We calculate the maximum atomic spin moments of 12 crystals of space group P-6m2 with PBEsol in SIESTA, and the table below gives the results. Unlike the other columns, the mean atomic mass follows directly from the formula.

\begin{tabular}{lrr}
\hline
crystal & mean atomic mass (u) & max. spin moment of an atom (μB) \\
\hline
LiCo6B4 & 37 & 0.003 \\
Ti6VSiC4 & 35 & 0.682 \\
Co3Ge2 & 64 & 0.793 \\
ScCrInC & 56 & 1.464 \\
Co3NiCu3Hg & 78 & 1.524 \\
Co3NiCu3Ag & 67 & 1.605 \\
MnMoN2 & 45 & 2.252 \\
Fe2CoPt & 91 & 2.698 \\
NaMg14V & 26 & 2.892 \\
Mn2AlAs3 & 60 & 3.071 \\
Mn2SeS & 55 & 3.693 \\
MnGa2SiO6 & 32 & 3.940 \\
\hline
\end{tabular}

In this table, maximum atomic spin moment and mean atomic mass show no clear relation. Averaged over the 4 crystals that contain manganese, the maximum atomic spin moment is 3.239 μB, against 1.458 μB for the remaining crystals.